## Calculated volume per atom and band gap of crystals of four elements

The volume per atom and band gap shown here for 8 crystals of four elements come from LDA calculations run in CP2K.

| crystal | volume per atom (Å³) | band gap (eV) |
|---|---|---|
| ScAlGaN3 (Cm) | 11.70 | 3.07 |
| AlInAsP (Pmn2_1) | 23.44 | 0.84 |
| V2SiS2N2 (P-6m2) | 11.11 | 0.00 |
| MgZnGeS4 (Imma) | 18.98 | 0.00 |
| In3BiAsP (Imm2) | 29.39 | 0.00 |
| Al3In2P4N (R3m) | 19.79 | 0.00 |
| MgCdPb2N4 (I-4) | 15.26 | 0.00 |
| Ga3BiTe2Se4 (Cm) | 26.41 | 0.00 |

The largest volume per atom in the table belongs to In3BiAsP, at 29.39 Å³, and the smallest volume per atom belongs to V2SiS2N2, at 11.11 Å³. Knowing the band gap of a crystal here doesn't tell you much about its volume per atom. On average, the volume per atom is 14.46 Å³ for the 4 crystals that contain nitrogen and 24.55 Å³ for the rest.